Listed below are 13 crystals of space group P3m1 that contain sulfur with their band gaps, as obtained from WC calculations in FLEUR MaX-R8.1. Structures: relaxed with PBE prior to the calculations reported here. Mean atomic mass: obtained from the formula, not computed.

| crystal | band gap (eV) | mean atomic mass (u) |
|---|---|---|
| NaLiS2 | 1.037 | 23.51 |
| Hg2SeS | 0.000 | 128.05 |
| GePb2SeS2 | 0.428 | 105.02 |
| Zn4TeSeS2 | 0.170 | 66.53 |
| NiPdTeS | 0.000 | 81.19 |
| MgCdSeS | 1.229 | 61.94 |
| Zn2TeS | 0.159 | 72.60 |
| Zn3CdS4 | 1.367 | 54.60 |
| Hg3TeSeS | 0.000 | 140.07 |
| Hg6Se5S | 0.000 | 135.87 |
| ZnCd3SeS3 | 0.914 | 72.22 |
| MgCd3SeS3 | 1.207 | 67.09 |
| MgZn2Hg3S6 | 0.231 | 79.10 |

For the 4 entries that contain cadmium, the mean band gap is 1.179 eV, compared with 0.225 eV for all other entries. Crystals with a larger band gap tend to have a lower mean atomic mass. Against the trend, GePb2SeS2, although its band gap (0.428 eV) is larger than that of Zn2TeS (0.159 eV), has a mean atomic mass of 105.02 u, which is higher than the 72.60 u of Zn2TeS.